These 8 point defects in crystals that contain copper are listed with their outward shift of the neighbours and maximum shift of a host atom, which we calculated with PBEsol in VASP 6.6.1.

<table>
<tr><th>crystal</th><th>crystal structure</th><th>defect</th><th>mean outward shift of neighbours (Å)</th><th>max. shift of a host atom (Å)</th></tr>
<tr><td>Al4CuRu</td><td>P4/mmm</td><td>Al-on-Cu antisite, +0.75% biaxial strain in the (001) plane, cell of 24 atoms</td><td>0.11</td><td>0.111</td></tr>
<tr><td>Cs2CuF6</td><td>Fm-3m</td><td>Cs vacancy, cell of 35 atoms</td><td>0.09</td><td>0.102</td></tr>
<tr><td>Cu5Pt</td><td>Cmmm</td><td>Pt-on-Cu antisite (site 3 of 3), cell of 36 atoms</td><td>0.04</td><td>0.073</td></tr>
<tr><td>CuS2</td><td>Pa-3</td><td>Cu-on-S antisite, cell of 24 atoms</td><td>-0.05</td><td>0.153</td></tr>
<tr><td>MgCuSi</td><td>P-62m</td><td>Si vacancy (next to 6 Cu and 3 Mg), cell of 26 atoms</td><td>-0.09</td><td>0.560</td></tr>
<tr><td>Cu2ZnSnS4</td><td>I-4</td><td>Zn-on-Sn antisite, cell of 32 atoms</td><td>-0.11</td><td>0.112</td></tr>
<tr><td>YZnCuP2</td><td>P3m1</td><td>P vacancy (next to 1 Cu and 3 Zn), cell of 29 atoms</td><td>-0.23</td><td>0.283</td></tr>
<tr><td>NiCuPt</td><td>half-Heusler</td><td>Pt vacancy, cell of 23 atoms</td><td>-0.77</td><td>0.769</td></tr>
</table>

The outward shift of the neighbours spans from the Pt vacancy in NiCuPt, at -0.77 Å, to the Al-on-Cu antisite in Al4CuRu, at 0.11 Å. As the maximum shift of a host atom goes up, the outward shift of the neighbours mostly goes down. The trend fails for the Al-on-Cu antisite in Al4CuRu and the Pt-on-Cu antisite in Cu5Pt. The Al-on-Cu antisite in Al4CuRu leads in maximum shift of a host atom, 0.111 Å to 0.073 Å, and yet its outward shift of the neighbours of 0.11 Å is larger than the 0.04 Å of the Pt-on-Cu antisite in Cu5Pt.